The table lists the volume per atom, band gap and density of 8 crystals of space group P4/mmm that contain oxygen. All values were calculated with revPBE+D3(BJ) in CP2K.

| crystal | volume per atom (Å³) | band gap (eV) | density (g/cm³) |
|---|---|---|---|
| BaCa2PbO | 26.6 | 0.00 | 5.5 |
| LiInO | 13.2 | 0.00 | 5.8 |
| Ba2CaPbO | 30.2 | 0.00 | 5.9 |
| MgZnO2 | 9.7 | 1.63 | 5.2 |
| Mg3ZnO4 | 9.6 | 2.53 | 4.4 |
| MgCdO2 | 11.8 | 0.39 | 5.9 |
| InPbO2 | 16.5 | 0.00 | 8.9 |
| Na2CaOF2 | 17.0 | 2.45 | 2.3 |

- When the crystals are compared, a larger band gap is usually matched by a lower density.
- One exception is MgCdO2 compared with BaCa2PbO: MgCdO2 has the larger band gap of the two (0.39 eV against 0.00 eV), yet its density is higher (5.9 g/cm³ against 5.5 g/cm³).
- If only the 3 crystals that contain lead are taken, the mean band gap is 0.00 eV. For the others, the mean is 1.40 eV.